## Summary of computed heat capacity at 300 K, entropy at 298 K and volume per atom for crystals that contain lanthanum

The following table contains the calculated heat capacity at 300 K, entropy at 298 K and volume per atom for 7 crystals that contain lanthanum. All values were obtained with PBEsol in Quantum ESPRESSO 7.5.

```
crystal    structure  isobaric heat capacity at 300 K (J/(K·mol of atoms))  entropy at 298 K (J/(K·mol of atoms))  volume per atom (Å³)
LaRu3B2       P6/mmm                                                  22.0                                  27.67                13.300
RbLaO2          R-3m                                                  23.1                                  31.51                19.315
LaYSe2        P4/mmm                                                  25.0                                  39.27                25.285
LaMg2    cubic Laves                                                  25.0                                  39.04                27.277
La2AsP        P4/mmm                                                  24.1                                  36.02                27.633
LaCd       CsCl type                                                  25.7                                  52.56                28.850
LaSb       rock salt                                                  24.7                                  43.01                33.548
```

Crystals with a higher entropy at 298 K generally had a larger volume per atom, although the trend was not strict. An exception was LaYSe2, whose entropy at 298 K of 39.27 J/(K·mol of atoms) exceeded the 36.02 J/(K·mol of atoms) of La2AsP, while its volume per atom of 25.285 Å³ was smaller than the 27.633 Å³ of La2AsP.